## Lattice parameter b, lattice parameter c and mean nearest-neighbour distance of crystals of space group Aem2 that contain tellurium

For 12 crystals of space group Aem2 that contain tellurium, the lattice parameter b, lattice parameter c and mean nearest-neighbour distance were calculated with PBEsol using GPAW, and the results are collected in the table below.

```
crystal       b (Å)   c (Å)  mean nearest-neighbour distance (Å)
GaInHgTe4      8.60  12.255                                 2.70
GaAgTe2        8.83  12.314                                 2.64
ZnCu2PbTe4     8.55  12.271                                 2.60
Zn2AlCuTe4     8.52  12.048                                 2.57
ZnCu2GeTe4     8.44  11.911                                 2.55
TiZnCu2Te4     8.37  12.091                                 2.55
ZnCu2SiTe4     8.50  11.754                                 2.53
CdCu2SnTeSe3   8.34  11.620                                 2.47
GaAuTeS        8.25  11.856                                 2.45
GaAgTeS        8.31  11.629                                 2.44
LiGaTeS        8.34  11.133                                 2.42
GaCuTeS        7.97  11.334                                 2.38
```

As the lattice parameter b becomes larger, the mean nearest-neighbour distance mostly becomes larger too, with some exceptions. The trend does not hold everywhere. Compare LiGaTeS and GaAuTeS, with a lattice parameter b of 8.34 Å and 8.25 Å respectively. Although LiGaTeS has the larger lattice parameter b, its mean nearest-neighbour distance of 2.42 Å is smaller than the 2.45 Å found for GaAuTeS. The 4 crystals that contain sulfur have a mean lattice parameter b of 8.22 Å, compared with 8.52 Å for the others. The lattice parameter b does not change in one direction along the series GaCuTeS 7.97 Å, GaAgTeS 8.31 Å, GaAuTeS 8.25 Å, even though only one element is replaced down its group.